For 19 point defects in crystals that contain iron, the table gives the change in volume per atom and distance to the site's neighbours as obtained from SevenNet-l3i5 calculations carried out with SevenNet 0.13.0.

```
crystal      crystal structure                      defect  change in volume (%)  mean distance to neighbours (Å)
FeNi5Pt2                P4/mmm                      20% Pd                  5.16                            2.665
Fe3Co2Ni3                P-4m2                    16.7% Zn                  3.00                            2.520
Sc2FeBiO6                   R3  Pb-doped, cell of 40 atoms                  2.92                            2.210
Fe3Co2Ni                P4/mmm                    16.7% Pt                  1.86                            2.724
Fe2CoNiB4                   Pm                    12.5% Ga                  1.72                            2.267
Fe3Co                   P4/mmm                    12.5% Pd                  1.48                            2.540
Fe6Co3Ni2Pd               Cmmm                    16.7% Ru                  0.71                            2.543
Fe7Co4Ni3               P4/mmm                    14.3% Cu                  0.42                            2.611
Ti2FeCo                 P4/mmm                      25% Mn                  0.27                            2.554
FePd                      R-3m                    6.25% Mn                  0.24                            2.689
GaFe                 CsCl type  Li-doped, cell of 32 atoms                 −0.06                            2.555
NaFe4Sb12                 Im-3                      25% Ni                 −0.06                            2.604
FeNi                    P4/mmm  Co-doped, cell of 32 atoms                 −0.13                            2.497
Fe2Co3Pt3                P-4m2                    12.5% Cu                 −0.20                            2.591
La3FeO6                     R3  Bi-doped, cell of 40 atoms                 −0.31                            2.412
ZrInFeCo                 F-43m                    12.5% Ta                 −0.38                            2.567
FeOsSb3As                   Pm                     8.33% P                 −1.51                            2.644
LuFe2              cubic Laves                      25% Sc                 −1.81                            2.968
Hf2FeNiO6                   R3                      25% Ga                 −3.19                            2.077
```

- Between the distance to the site's neighbours and the change in volume per atom there is no clear relation in this table.
- Of the crystals listed, FeNi5Pt2 with 20% Pd has the largest change in volume per atom, 5.16 %, and Hf2FeNiO6 with 25% Ga the smallest, −3.19 %.
- With 2.665 Å and 2.689 Å, FeNi5Pt2 with 20% Pd and FePd with 6.25% Mn are close in distance to the site's neighbours, yet their change in volume per atom is 5.16 % and 0.24 % respectively.